Recorded below are the bulk modulus, mean nearest-neighbour distance and Young's modulus of 15 crystals that contain nickel. Every value was calculated with SevenNet-0 using SevenNet 0.13.0.

```
crystal,bulk modulus (GPa),mean nearest-neighbour distance (Å),Young's modulus (GPa)
Ni2Pt2RhRu (C2),256,2.62,162.06
Al4Ni2IrRu (R-3m),205,2.54,115.09
CoNi2Pd (P-6m2),195,2.48,166.08
NiPd (Pmmn),188,2.52,129.00
NiRu3Si4 (Pm),186,2.42,158.68
Fe2Co2Ni3Pt (Pmm2),182,2.50,134.78
Al4Ni3Ru (P4/mmm),179,2.53,114.43
Ni3Sn (Cu3Au type),172,2.64,144.64
Ni4Pt4Si7Ge (Pm),163,2.36,101.19
MnFeNi5Pt (Pmmm),160,2.49,158.26
HfNiSi2 (Pmn2_1),153,2.48,118.52
NiSiGe (P4/nmm),123,2.41,58.88
FeNi2 (I4/mmm),122,2.44,119.25
CaMgNi4O8 (I-4),112,1.94,58.97
InNi2Sb (P-6m2),111,2.54,76.22
```

Sorting the table by bulk modulus shows the Young's modulus increasing for the most part. An exception is Al4Ni2IrRu: its bulk modulus is higher than that of MnFeNi5Pt (205 GPa against 160 GPa), yet its Young's modulus is lower (115.09 GPa against 158.26 GPa).

Of the crystals in the table, CoNi2Pd has the highest Young's modulus, at 166.08 GPa, and NiSiGe the lowest, at 58.88 GPa. For NiSiGe and FeNi2 the bulk modulus is nearly equal (123 GPa, 122 GPa), while the Young's modulus differs markedly (58.88 GPa, 119.25 GPa).